We calculated the change in volume per atom and density of states near the Fermi level of 11 point defects in crystals that contain oxygen with r2SCAN, using the unnamed plane-wave code, and collected the results in the table.

```
crystal	crystal structure	defect	change in volume (%)	DOS within 0.4 eV of the Fermi level (states/eV per atom)
Fe2O3	R-3c	Co-doped, cell of 40 atoms	8.90	0.25
VO2	rutile	25% F	5.51	0.40
HfWO4	Pc	Cl-doped, cell of 24 atoms	4.14	0.31
K2RuMoO6	P4/mmm	In-doped, cell of 40 atoms	3.88	0.34
Hf3O	R-3c	Se-doped, cell of 32 atoms	3.67	0.46
CdO	rock salt	Bi-doped, cell of 32 atoms	2.61	0.05
Mg2Sc6O	Fm-3m	Ca-doped, cell of 36 atoms	2.26	1.09
SrRuO3	Cmcm	16.7% N	1.39	0.55
MgCu2O3	Pmmn	Ag-doped, cell of 48 atoms	1.32	0.33
Ba2TiNbO6	P4/mmm	F-doped, cell of 30 atoms	0.82	0.26
ZrHfCO	R3m	N-doped, cell of 28 atoms	-0.13	0.27
```

Knowing the change in volume per atom of a crystal here tells you little about its density of states near the Fermi level. Among these crystals, Bi-doped CdO has the lowest density of states near the Fermi level (0.05 states/eV per atom) and Ca-doped Mg2Sc6O the highest (1.09 states/eV per atom).